### Crystals that contain gallium: density, mean nearest-neighbour distance, band gap and effective hole mass

Listed in this table are 11 crystals that contain gallium, together with their density, mean nearest-neighbour distance, band gap and effective hole mass. All values were calculated with LDA using GPAW.

| crystal | density (g/cm³) | mean nearest-neighbour distance (Å) | band gap (eV) | hole mass (mₑ) |
|---|---|---|---|---|
| AlGaS3 (R3c) | 3.723 | 2.36 | 1.6 | 0.586 |
| AlGaInP3 (P3m1) | 3.913 | 2.38 | 1.1 | 0.233 |
| Al2GaAs3 (Imm2) | 4.311 | 2.44 | 1.3 | 0.186 |
| NaGaS2 (I-42d) | 2.979 | 2.39 | 2.5 | 0.585 |
| Al5GaAsPN4 (P3) | 3.765 | 1.97 | 0.6 | 0.527 |
| Al2GaInP4 (P-42m) | 3.561 | 2.38 | 1.5 | 0.275 |
| Ga2CdTe4 (I-4) | 6.002 | 2.63 | 1.0 | 0.186 |
| Al3Ga2SbAs2P2 (Cm) | 4.102 | 2.40 | 0.8 | 0.329 |
| LiGa2CuTe4 (I-4) | 5.574 | 2.56 | 0.9 | 0.226 |
| Al3GaSb3As (R3m) | 4.605 | 2.53 | 0.3 | 0.178 |
| GaAl3As4 (P-4m2) | 4.179 | 2.44 | 1.3 | 0.198 |

The effective hole mass ranges from 0.178 mₑ for Al3GaSb3As to 0.586 mₑ for AlGaS3. The density generally decreases as the effective hole mass increases. Where the effective hole mass is larger, the density is for the most part lower. An exception is found in Al5GaAsPN4 and Al2GaInP4. The effective hole mass of Al5GaAsPN4 is larger (0.527 mₑ against 0.275 mₑ), but its density, at 3.765 g/cm³, is higher than that of Al2GaInP4, at 3.561 g/cm³. LiGa2CuTe4 and Al2GaAs3 also run counter to the general trend: with 0.226 mₑ against 0.186 mₑ, LiGa2CuTe4 has the larger effective hole mass, while its density (5.574 g/cm³) is higher than that of Al2GaAs3 (4.311 g/cm³). It is common for LDA to give band gaps smaller than measured ones. Densities obtained with LDA are usually slightly too high, because the calculated volumes fall short of the measured ones by a small amount.